Calculations with PBEsol, carried out in GPAW 26.7.0, yielded the transverse speed of sound, elastic constant C11 and formation energy of the 7 crystals that contain phosphorus shown in the table.

```
crystal,transverse speed of sound (km/s),C11 (GPa),formation energy (eV/atom)
In2BP3 (I-4m2),2.97,142.57,0.0395
CsCd4P3 (P4/mmm),1.81,85.50,-0.1865
In4SbAs2P (I-42m),2.19,78.84,-0.1678
ZnCuP (half-Heusler),2.43,141.81,-0.0968
AlIn2AsP2 (P3m1),2.77,120.14,-0.2955
Al3SbP2 (P3m1),3.48,129.59,-0.3570
Cs4HgP2 (R-3m),1.21,24.21,-0.3867
```

The highest transverse speed of sound in the table is found for Al3SbP2 (3.48 km/s), the lowest for Cs4HgP2 (1.21 km/s). In most cases, the elastic constant C11 is higher where the transverse speed of sound is higher. The tendency is not followed by In4SbAs2P and CsCd4P3. Although the transverse speed of sound of In4SbAs2P is higher (2.19 km/s against 1.81 km/s), its elastic constant C11 is lower than that of CsCd4P3 (78.84 GPa against 85.50 GPa).